The following table gives band gap and mean nearest-neighbour distance for each of 13 crystals of space group P-6m2 that contain oxygen, as calculated at the r2SCAN level in VASP 6.6.1.

```
crystal    band gap (eV)  mean nearest-neighbour distance (Å)
BaSrO2              3.15                               2.6367
La2YAlO6            4.00                               2.1110
LaAlO3              2.02                               2.0872
In2CdSnO6           0.00                               2.0750
Mg5HgO6             0.26                               2.0580
ZnIn2SnO6           0.00                               2.0399
MgIn2SnO6           0.30                               2.0274
Ag2SiPbO4           0.82                               2.0199
In2CdGeO6           0.00                               1.9912
In2CdSiO6           0.00                               1.9369
ZnIn2SiO6           0.00                               1.8992
LiO                 2.26                               1.7892
SiGeO4              4.95                               1.6314
```

LaAlO3 and In2CdSnO6 have nearly the same mean nearest-neighbour distance (2.0872 Å and 2.0750 Å), but their band gap differs clearly: 2.02 eV against 0.00 eV. Comparing the mean nearest-neighbour distance with the band gap across the table reveals no consistent pattern. Averaged over the 6 crystals that contain indium, the band gap is 0.05 eV. For the remaining crystals the average is 2.49 eV. The results here do not indicate whether every crystal listed can be made. Several may exist only on paper.